The table below lists the density and mean nearest-neighbour distance of 14 crystals that contain tin, calculated with PBEsol in VASP 6.6.1. Keep in mind that the mean atomic mass comes straight from the formula, not from the calculations.

| crystal | mean atomic mass (u) | density (g/cm³) | mean nearest-neighbour distance (Å) |
|---|---|---|---|
| InCuAuSn (P3m1) | 124 | 10.3 | 2.66 |
| Zn4SnO5 (I-4) | 46 | 5.9 | 2.01 |
| CoCu2AuSn4 (P2/m) | 107 | 9.5 | 2.61 |
| Zn2GeSnAs4 (Ama2) | 78 | 5.4 | 2.45 |
| Ba2SnPbO6 (I4/m) | 70 | 7.8 | 2.22 |
| SnO2 (Fddd) | 50 | 3.6 | 1.93 |
| Sn5Te2Se2S (Cm) | 104 | 6.3 | 2.99 |
| Ge2Sn2Te2SeS (P4mm) | 94 | 5.9 | 2.73 |
| ZrHfPd2Sn2 (P-4m2) | 120 | 9.6 | 2.72 |
| SiGeSn2O8 (P3m1) | 39 | 2.8 | 1.75 |
| ZrSn3Se8 (R-3m) | 90 | 5.7 | 2.70 |
| VGe2Sn (P-4m2) | 79 | 5.2 | 2.49 |
| SnPb6S7 (R-3) | 113 | 7.4 | 2.92 |
| K4SnI6 (Pbam) | 94 | 3.9 | 3.33 |

In general, where the mean atomic mass is higher, the mean nearest-neighbour distance is larger too, with some exceptions. It does not hold for InCuAuSn and K4SnI6. Here the crystal with the higher mean atomic mass, InCuAuSn (124 u against 94 u), is also the one whose mean nearest-neighbour distance is smaller (2.66 Å against 3.33 Å). Of all the crystals listed, K4SnI6 comes out with the largest mean nearest-neighbour distance (3.33 Å), while SiGeSn2O8 has the smallest (1.75 Å).